Crystals of space group Cmmm: calculated longitudinal speed of sound and Poisson's ratio

The following table summarises the longitudinal speed of sound and Poisson's ratio obtained so far for 7 crystals of space group Cmmm. Every value comes from a calculation with MACE-MPA-0, run in MACE.

| crystal | longitudinal speed of sound (km/s) | Poisson's ratio |
|---|---|---|
| Mg3ZnO4 | 8.1 | 0.242 |
| TiIrO4 | 6.3 | 0.345 |
| Fe7Pt | 5.6 | 0.325 |
| MnPt5 | 4.2 | 0.352 |
| Fe4PdRu | 5.3 | 0.376 |
| ZrHf2NbO8 | 6.6 | 0.318 |
| ErWO4 | 5.7 | 0.311 |

There is a general tendency for the longitudinal speed of sound to be lower where the Poisson's ratio is higher, even if not every crystal follows it. Against this trend, TiIrO4 combines a higher Poisson's ratio than Fe7Pt (0.345 versus 0.325) with a longitudinal speed of sound that is higher (6.3 km/s versus 5.6 km/s).